**Table of transverse speed of sound, lattice parameter a and formation energy for crystals with the half-Heusler structure**

This log entry collects the transverse speed of sound, lattice parameter a and formation energy of 9 crystals with the half-Heusler structure, calculated at the LDA level in GPAW 26.7.0.

```json
[
  {"crystal": "TiNiSi", "transverse speed of sound (km/s)": 4.4, "a (Å)": 5.469, "formation energy (eV/atom)": -0.85},
  {"crystal": "MgNiP", "transverse speed of sound (km/s)": 3.2, "a (Å)": 5.491, "formation energy (eV/atom)": -0.52},
  {"crystal": "MgNiAs", "transverse speed of sound (km/s)": 2.8, "a (Å)": 5.658, "formation energy (eV/atom)": -0.46},
  {"crystal": "TiRhAs", "transverse speed of sound (km/s)": 2.8, "a (Å)": 5.788, "formation energy (eV/atom)": -0.91},
  {"crystal": "ScRhS", "transverse speed of sound (km/s)": 2.5, "a (Å)": 5.810, "formation energy (eV/atom)": -1.17},
  {"crystal": "ScRhSe", "transverse speed of sound (km/s)": 2.4, "a (Å)": 5.963, "formation energy (eV/atom)": -1.11},
  {"crystal": "HfPtSi", "transverse speed of sound (km/s)": 2.4, "a (Å)": 6.002, "formation energy (eV/atom)": -1.04},
  {"crystal": "ZrAlAu", "transverse speed of sound (km/s)": 2.6, "a (Å)": 6.206, "formation energy (eV/atom)": -0.65},
  {"crystal": "MgZnSn", "transverse speed of sound (km/s)": 2.2, "a (Å)": 6.270, "formation energy (eV/atom)": -0.14}
]
```

Sorting by transverse speed of sound roughly reverses the order by lattice parameter a, with a higher transverse speed of sound usually meaning a smaller lattice parameter a. Compared with ScRhSe, ZrAlAu has a higher transverse speed of sound, 2.6 km/s against 2.4 km/s, and nevertheless a larger lattice parameter a, 6.206 Å against 5.963 Å. TiNiSi has the highest transverse speed of sound of the set, 4.4 km/s, while the lowest transverse speed of sound is that of MgZnSn, 2.2 km/s.